### Crystals of two elements: c-axis product of resistivity and mean free path, Young's modulus and c-axis Drude plasma energy

Below are the c-axis product of resistivity and mean free path, Young's modulus and c-axis Drude plasma energy of 6 crystals of two elements. Each value was computed with PBEsol in VASP 6.6.1.

| crystal | structure | c-axis product of resistivity and mean free path (×10⁻¹⁶ Ω m²) | Young's modulus (GPa) | c-axis Drude plasma energy (eV) |
|---|---|---|---|---|
| ScAl | CsCl type | 20.0 | 112 | 3.5 |
| PtIr | P4/mmm | 3.6 | 371 | 9.1 |
| WSi | WC type | 13.9 | 302 | 4.4 |
| CoCu | WC type | 8.7 | 194 | 5.7 |
| Cu5Ag | P4/mmm | 7.6 | 133 | 8.6 |
| YTe | WC type | 15.3 | 97 | 3.4 |

Crystals with a higher Young's modulus tend to have a higher c-axis Drude plasma energy. The tendency does not hold for WSi and Cu5Ag. The Young's modulus of WSi, 302 GPa, is higher than that of Cu5Ag, 133 GPa, but its c-axis Drude plasma energy, 4.4 eV, is lower than the 8.6 eV of Cu5Ag.